For 11 crystals of space group Cm, band gaps were calculated with PBEsol0 in the unnamed plane-wave code and are tabulated below. Geometries come from an earlier relaxation with r2SCAN. Mean atomic masses derive from the chemical formulas, not from the calculations.

```
crystal        band gap (eV)  mean atomic mass (u)
AlGaIn2Sb4             1.252                101.67
Ga6Sb4AsP              1.330                 84.27
Zn4Cd2Te2SeS3          1.799                 76.39
Zn4Cd2TeSe2S3          1.881                 72.34
Zn4Cd2Se3S3            2.666                 68.29
ScAlGa4N6              4.300                 36.24
AlGa2InO6              4.343                 37.72
LuAlGa2O6              5.025                 43.74
ScAlGa2O6              5.494                 30.74
La5YO9                 6.024                 61.83
La5LuO9                6.047                 67.57
```

A higher mean atomic mass tends to go with a smaller band gap. The trend does not hold for La5LuO9 and ScAlGa4N6: with a higher mean atomic mass (67.57 u against 36.24 u), La5LuO9 has a larger band gap (6.047 eV against 4.300 eV).

Likewise, the higher mean atomic mass of La5YO9 relative to AlGa2InO6 (61.83 u vs. 37.72 u) coincides with a larger band gap (6.024 eV vs. 4.343 eV). The band gap ranges from 1.252 eV for AlGaIn2Sb4 to 6.047 eV for La5LuO9.